### Comparison of crystals that contain niobium by band gaps

We calculated the band gaps for 8 crystals that contain niobium using r2SCAN0 in VASP, and the results are gathered in the table. Be aware that the structures were not relaxed with the same method. The relaxation was done earlier with r2SCAN. Keep in mind that the mean atomic mass is simply worked out from the formula and is not an output of the calculations.

```
crystal,structure,band gap (eV),mean atomic mass (u)
LiNbO3,R3c,6.11,30
Nb2O5,Pbam,5.07,38
LiNbS3,R3c,2.30,39
LaNbO4,I4_1/a,6.88,49
LaNbS4,I4_1/a,3.02,60
LiNbSe3,R3c,1.96,67
LaNbSe4,I4_1/a,2.40,91
NbCd2SbAs4,Pmm2,0.00,92
```

As a rough rule in this set, the higher the mean atomic mass, the smaller the band gap, with some pairs breaking the pattern. A case that breaks the pattern is LaNbO4. Its mean atomic mass of 49 u is higher than the 38 u of Nb2O5, and yet its band gap, at 6.88 eV, is larger than the 5.07 eV of Nb2O5. The band gap declines steadily through LaNbO4 6.88 eV, LaNbS4 3.02 eV, LaNbSe4 2.40 eV, where only one element changes, each time to the next one down the same group.